Point defects in crystals that contain phosphorus, calculated maximum gap near the Fermi level and maximum atomic spin moment

Below are 11 point defects in crystals that contain phosphorus with their maximum gap near the Fermi level and maximum atomic spin moment. Each value was computed in VASP 6.6.1 at the HSE06 level. Before these calculations, the geometries were relaxed with r2SCAN.

\begin{tabular}{lrrrr}
\hline
crystal & crystal structure & defect & max. gap near the Fermi level (eV) & max. spin moment of an atom (μB) \\
\hline
CdSiP2 & I-42d & Sn-doped, cell of 32 atoms & 0.7 & 0.00 \\
K4ZnP2 & R-3m & Zn vacancy, cell of 27 atoms & 1.0 & 0.00 \\
Na3AlP2 & Ibam & 6.25\% Te & 1.7 & 0.02 \\
In6SbAs2P3 & P31m & 5.56\% Pb & 0.3 & 0.05 \\
Al5AsP4 & Imm2 & P vacancy (site 1 of 2), cell of 29 atoms & 1.0 & 0.06 \\
K2PO3F & Pnma & K vacancy (7-fold site), cell of 27 atoms & 6.0 & 0.11 \\
Al2In3P5 & R3m & Sn-doped, cell of 30 atoms & 0.9 & 0.16 \\
MgGeP2 & I-42d & Bi-doped, cell of 40 atoms & 0.6 & 0.20 \\
Al6P5N & P31m & N interstitial, cell of 37 atoms & 1.3 & 0.28 \\
BPO4 & I-4 & B vacancy, cell of 29 atoms & 6.2 & 0.56 \\
AlGaPN & Pmn2\_1 & 12.5\% Mn & 0.6 & 3.93 \\
\hline
\end{tabular}

Sorting by maximum gap near the Fermi level does not sort the maximum atomic spin moment in any clear way.